## Crystals of space group Cm, with calculated band gaps

For 8 crystals of space group Cm, the band gaps were calculated with PBEsol in Quantum ESPRESSO and collected in the table below. Structural relaxation had been carried out earlier with a different method, PBE+D3(BJ). Mean atomic masses were taken from the composition given by each formula and were not part of the calculated results.

| crystal | mean atomic mass (u) | band gap (eV) |
|---|---|---|
| AsPN2Cl4 | 34.46 | 2.797 |
| AlB2PN2 | 17.93 | 0.535 |
| Br2Cl3F3 | 40.39 | 1.406 |
| NbFeSe4 | 77.44 | 0.000 |
| AsPI4N2 | 80.19 | 1.172 |
| WMoSeS3 | 75.82 | 0.706 |
| Sn3Se2S4 | 71.37 | 0.804 |
| TiMoS4 | 45.34 | 0.000 |

Divided into the 3 crystals that contain phosphorus and the remaining ones, the table gave mean values of band gap of 1.501 eV and 0.583 eV. In these data, the band gap did not follow the mean atomic mass in any recognisable way.